The density and band gap of crystals of space group P1

The table below lists the density and band gap of 8 crystals of space group P1, all calculated with PBEsol in VASP 6.6.1. With PBEsol, calculated band gaps tend to come out smaller than measured band gaps.

\begin{tabular}{lrr}
\hline
crystal & density (g/cm³) & band gap (eV) \\
\hline
CdHg4Te4Se & 7.5 & 0.00 \\
LuScSiGeO7 & 5.3 & 4.55 \\
ScGa2InN4 & 5.7 & 1.66 \\
Si3GeN4O2 & 3.3 & 4.20 \\
SrCa3In2Pd4 & 6.2 & 0.00 \\
Al2CdTe2Se2 & 4.8 & 0.44 \\
ZrSi3Sn2O12 & 3.8 & 2.37 \\
MgZnIn2Si2N6 & 5.3 & 1.81 \\
\hline
\end{tabular}

The density ranges from 3.3 g/cm³ for Si3GeN4O2 to 7.5 g/cm³ for CdHg4Te4Se. On the whole, the band gap runs against the density, with crystals of higher density mostly showing a smaller band gap.

The trend does not hold for every pair. For LuScSiGeO7 the density is 5.3 g/cm³, higher than the 3.8 g/cm³ of ZrSi3Sn2O12, but the band gap of LuScSiGeO7 is 4.55 eV, which is larger than the 2.37 eV found for ZrSi3Sn2O12. Taking the 3 crystals that contain oxygen as one group, their mean density comes to 4.1 g/cm³, against 5.9 g/cm³ for all other crystals in the table.